# Nitrogen vacancies and their defect formation energy and maximum shift of a host atom

We ran PBEsol calculations in Quantum ESPRESSO 7.5 for 20 nitrogen vacancies. The table shows the resulting defect formation energy and maximum shift of a host atom.

```json
[
  {"crystal": "AlGaIn4N6", "crystal structure": "P3m1", "defect": "N vacancy (site 6 of 6), cell of 35 atoms", "defect formation energy (eV)": 1.4, "max. shift of a host atom (Å)": 0.15},
  {"crystal": "CrMoN2", "crystal structure": "P3m1", "defect": "N vacancy (site 4 of 4), cell of 31 atoms", "defect formation energy (eV)": 1.5, "max. shift of a host atom (Å)": 0.12},
  {"crystal": "WMoN2", "crystal structure": "P3m1", "defect": "N vacancy (site 3 of 4), cell of 31 atoms", "defect formation energy (eV)": 1.6, "max. shift of a host atom (Å)": 0.06},
  {"crystal": "YIn2N3", "crystal structure": "P-3m1", "defect": "N vacancy (next to 6 In), cell of 23 atoms", "defect formation energy (eV)": 1.6, "max. shift of a host atom (Å)": 0.01},
  {"crystal": "ScIn3N4", "crystal structure": "Pm-3m", "defect": "N vacancy (next to 6 In), cell of 31 atoms", "defect formation energy (eV)": 1.8, "max. shift of a host atom (Å)": 0.01},
  {"crystal": "Ti2CrN3", "crystal structure": "P-3m1", "defect": "N vacancy (next to 3 Cr and 3 Ti), cell of 23 atoms", "defect formation energy (eV)": 1.9, "max. shift of a host atom (Å)": 0.06},
  {"crystal": "ScInN2", "crystal structure": "I4_1/amd", "defect": "N vacancy, cell of 31 atoms", "defect formation energy (eV)": 2.3, "max. shift of a host atom (Å)": 0.21},
  {"crystal": "VMo3N4", "crystal structure": "P-3m1", "defect": "N vacancy (next to 3 Mo and 3 V), cell of 31 atoms", "defect formation energy (eV)": 2.5, "max. shift of a host atom (Å)": 0.07},
  {"crystal": "Sc2AlN3", "crystal structure": "C2/m", "defect": "N vacancy (site 2 of 4), cell of 23 atoms", "defect formation energy (eV)": 3.2, "max. shift of a host atom (Å)": 0.10},
  {"crystal": "ZrTiN2", "crystal structure": "P-6m2", "defect": "N vacancy, cell of 35 atoms", "defect formation energy (eV)": 3.2, "max. shift of a host atom (Å)": 0.15},
  {"crystal": "HfTiCN", "crystal structure": "R3m", "defect": "N vacancy (next to 3 Hf and 3 Ti), cell of 31 atoms", "defect formation energy (eV)": 3.2, "max. shift of a host atom (Å)": 0.08},
  {"crystal": "Sc3AlN4", "crystal structure": "Pm-3m", "defect": "N vacancy (next to 2 Al and 4 Sc), cell of 31 atoms", "defect formation energy (eV)": 3.3, "max. shift of a host atom (Å)": 0.13},
  {"crystal": "TiMoN2", "crystal structure": "P3m1", "defect": "N vacancy (site 4 of 4), cell of 31 atoms", "defect formation energy (eV)": 3.3, "max. shift of a host atom (Å)": 0.07},
  {"crystal": "ScV4N5", "crystal structure": "P4/mmm", "defect": "N vacancy (4-fold site), cell of 29 atoms", "defect formation energy (eV)": 3.3, "max. shift of a host atom (Å)": 0.16},
  {"crystal": "Hf4CN3", "crystal structure": "R-3m", "defect": "N vacancy (site 1 of 2), cell of 31 atoms", "defect formation energy (eV)": 3.5, "max. shift of a host atom (Å)": 0.04},
  {"crystal": "YSc2N3", "crystal structure": "P-3m1", "defect": "N vacancy (next to 6 Sc), cell of 23 atoms", "defect formation energy (eV)": 3.6, "max. shift of a host atom (Å)": 0.07},
  {"crystal": "Zr2HfN3", "crystal structure": "I4/mmm", "defect": "N vacancy (next to 4 Hf and 2 Zr), cell of 29 atoms", "defect formation energy (eV)": 3.6, "max. shift of a host atom (Å)": 0.06},
  {"crystal": "ZrHfN2", "crystal structure": "P-6m2", "defect": "N vacancy, cell of 35 atoms", "defect formation energy (eV)": 3.7, "max. shift of a host atom (Å)": 0.08},
  {"crystal": "Li4NF", "crystal structure": "I4_1/a", "defect": "N vacancy, cell of 23 atoms", "defect formation energy (eV)": 3.8, "max. shift of a host atom (Å)": 0.34},
  {"crystal": "MgSiN2", "crystal structure": "I-42d", "defect": "N vacancy, cell of 31 atoms", "defect formation energy (eV)": 5.4, "max. shift of a host atom (Å)": 0.14}
]
```

Knowing the defect formation energy of a crystal in this table does not help you guess its maximum shift of a host atom.

The defects are neutral. Their energies are for atoms exchanged with the pure elements.